Computed band gaps for a set of crystals of space group Pm

For 10 crystals of space group Pm, the band gaps were calculated with LDA using GPAW. The results are given in the table below. Structural relaxation had been carried out beforehand with r2SCAN+rVV10, and those structures were used without change. The mean atomic mass in the table was obtained from the chemical formula and was not a result of the calculations.

| crystal | band gap (eV) | mean atomic mass (u) |
|---|---|---|
| Sn4Se3S | 0.594 | 92.98 |
| ReMo3Te4Se4 | 0.000 | 108.36 |
| CdSnTeSe | 0.000 | 109.42 |
| WMo3TeSe3S4 | 0.756 | 80.37 |
| Sc3Ge2BiTe8 | 0.000 | 107.85 |
| HfSeS | 0.333 | 96.51 |
| Ge5Sn3Se4S4 | 0.817 | 72.71 |
| Sn8Te3Se4S | 0.533 | 105.03 |
| WMoO6 | 1.433 | 46.97 |
| V3WTe7Se | 0.000 | 109.07 |

The band gap tended to be smaller where the mean atomic mass was higher, with some exceptions. The trend was broken by Sn8Te3Se4S and HfSeS: although the mean atomic mass was higher for Sn8Te3Se4S (105.03 u) than for HfSeS (96.51 u), the band gap of Sn8Te3Se4S was larger, at 0.533 eV against 0.333 eV. For the 6 crystals that contain tellurium, the band gap averaged 0.215 eV. The other crystals averaged 0.794 eV. Calculations of this kind do not show whether all of these crystals can be made, and some of them exist only on paper.